None of the numbers in this table were measured. They are the band gap, in-plane Young's modulus and mean nearest-neighbour distance of 14 single layers, computed with PBEsol in VASP.

```json
[
  {"crystal": "AlB3N4", "band gap (eV)": 4.2, "in-plane Young's modulus (N/m)": 183, "mean nearest-neighbour distance (Å)": 1.50},
  {"crystal": "AlBN2", "band gap (eV)": 3.4, "in-plane Young's modulus (N/m)": 147, "mean nearest-neighbour distance (Å)": 1.53},
  {"crystal": "GeI2", "band gap (eV)": 2.0, "in-plane Young's modulus (N/m)": 25, "mean nearest-neighbour distance (Å)": 2.98},
  {"crystal": "YTeI", "band gap (eV)": 1.9, "in-plane Young's modulus (N/m)": 29, "mean nearest-neighbour distance (Å)": 3.02},
  {"crystal": "GaClO", "band gap (eV)": 1.3, "in-plane Young's modulus (N/m)": 99, "mean nearest-neighbour distance (Å)": 2.28},
  {"crystal": "Cd2AsPO6", "band gap (eV)": 1.2, "in-plane Young's modulus (N/m)": 62, "mean nearest-neighbour distance (Å)": 1.78},
  {"crystal": "GeSnPI", "band gap (eV)": 1.0, "in-plane Young's modulus (N/m)": 63, "mean nearest-neighbour distance (Å)": 2.62},
  {"crystal": "InBiPF", "band gap (eV)": 0.5, "in-plane Young's modulus (N/m)": 44, "mean nearest-neighbour distance (Å)": 2.53},
  {"crystal": "SiPbAs2", "band gap (eV)": 0.2, "in-plane Young's modulus (N/m)": 66, "mean nearest-neighbour distance (Å)": 2.45},
  {"crystal": "InBiPCl", "band gap (eV)": 0.0, "in-plane Young's modulus (N/m)": 41, "mean nearest-neighbour distance (Å)": 2.74},
  {"crystal": "InP", "band gap (eV)": 0.0, "in-plane Young's modulus (N/m)": 20, "mean nearest-neighbour distance (Å)": 2.66},
  {"crystal": "InBiPBr", "band gap (eV)": 0.0, "in-plane Young's modulus (N/m)": 42, "mean nearest-neighbour distance (Å)": 2.81},
  {"crystal": "FeI2", "band gap (eV)": 0.0, "in-plane Young's modulus (N/m)": 37, "mean nearest-neighbour distance (Å)": 2.77},
  {"crystal": "VCl3", "band gap (eV)": 0.0, "in-plane Young's modulus (N/m)": 24, "mean nearest-neighbour distance (Å)": 2.35}
]
```

The in-plane Young's modulus ranges from 20 N/m for InP up to 183 N/m for AlB3N4. On the whole, the in-plane Young's modulus and the mean nearest-neighbour distance move in opposite directions: where the in-plane Young's modulus is higher, the mean nearest-neighbour distance is usually smaller. One exception is InBiPBr. Its in-plane Young's modulus of 42 N/m is higher than the 24 N/m of VCl3, but its mean nearest-neighbour distance, at 2.81 Å, is larger than that of VCl3, at 2.35 Å.